## Computed elastic constant C12 and longitudinal speed of sound across crystals of four elements

Here we collect 15 crystals of four elements and their elastic constant C12 and longitudinal speed of sound. Every value was calculated with PET-OMAD-S, using UPET 0.3.1.

| crystal | C12 (GPa) | longitudinal speed of sound (km/s) |
|---|---|---|
| Zr3TeSe3S2 (R3) | 20 | 3.2 |
| MgCd3Se2S2 (P3m1) | 47 | 3.9 |
| Ca4In4Sb3As (R3m) | 20 | 3.9 |
| Zn3BeCd3Se7 (R3m) | 40 | 4.0 |
| ZnAg2SnS4 (I-42m) | 55 | 4.3 |
| Mg2Zn2TeS3 (P3m1) | 44 | 4.8 |
| Zr2Pd12Si3Ge (P-6) | 173 | 4.8 |
| NbAl7Rh3W (P312) | 129 | 5.7 |
| AlGa4P4N (R3m) | 63 | 6.1 |
| MgCdC2O6 (R-3) | 87 | 6.4 |
| ScAlIn2N4 (R-3m) | 138 | 7.2 |
| ScAl2InN4 (I-4) | 143 | 7.5 |
| Nb2V2WC5 (R-3m) | 183 | 7.5 |
| ZrNb2MoN4 (P-3m1) | 178 | 7.9 |
| Nb2V2CN3 (P4mm) | 236 | 8.0 |

The 4 crystals that contain niobium have a mean elastic constant C12 of 182 GPa, the others one of 75 GPa. On the whole, the elastic constant C12 and the longitudinal speed of sound go up together: a higher elastic constant C12 tends to come with a higher longitudinal speed of sound. The trend breaks for Zr2Pd12Si3Ge and MgCdC2O6. Zr2Pd12Si3Ge has an elastic constant C12 of 173 GPa and MgCdC2O6 one of 87 GPa, yet the longitudinal speed of sound is 4.8 km/s for Zr2Pd12Si3Ge and 6.4 km/s for MgCdC2O6, so lower for Zr2Pd12Si3Ge.